Computed band gap and electron affinity of films that contain oxygen

We run PBEsol calculations in Quantum ESPRESSO on 13 films that contain oxygen and collect their band gap and electron affinity in the table below.

| crystal | crystal structure | film | band gap (eV) | electron affinity (eV) |
|---|---|---|---|---|
| SnSiO4(100) | P-42_1m | 4.5 Å | 2.64 | 5.33 |
| Al2O3(100) | C2/m | 22.9 Å | 4.32 | 2.50 |
| LiBeBO3(010) | P-1 | 4.0 Å | 4.36 | 1.55 |
| SrWO4(001) | I4_1/a | 11.8 Å | 4.29 | 2.94 |
| GeO2(0001) | P3_121 | 9.5 Å | 3.52 | 4.72 |
| HfSnO4(010) | Cmmm | 10.2 Å | 1.36 | 5.66 |
| Hf3W2O10(001) | – | 8 Å, W at the surface | 0.18 | 3.59 |
| LaClO(100) | P4/nmm | 10.2 Å | 4.02 | 1.52 |
| CaMnO3(100) | Pnma | 10.6 Å | 0.32 | 5.15 |
| BeO(100) | P4_2/mnm | 11.5 Å | 5.85 | 1.14 |
| YVO4(110) | I4_1/amd | 10.1 Å | 2.75 | 4.81 |
| LiLa2TaO6(010) | P2_1/c | 5.8 Å | 3.36 | 1.83 |
| ZrHfO4(100) | Cmmm | 13.7 Å | 3.68 | 3.73 |

The electron affinity runs from 1.14 eV for BeO(100) up to 5.66 eV for HfSnO4(010). The table shows a clear tendency. Crystals whose band gap is larger mostly have an electron affinity that is smaller. Not every pair follows it. SnSiO4(100) has a band gap of 2.64 eV and Hf3W2O10(001) one of 0.18 eV, but the electron affinity of SnSiO4(100) is 5.33 eV, which is larger than the 3.59 eV of Hf3W2O10(001).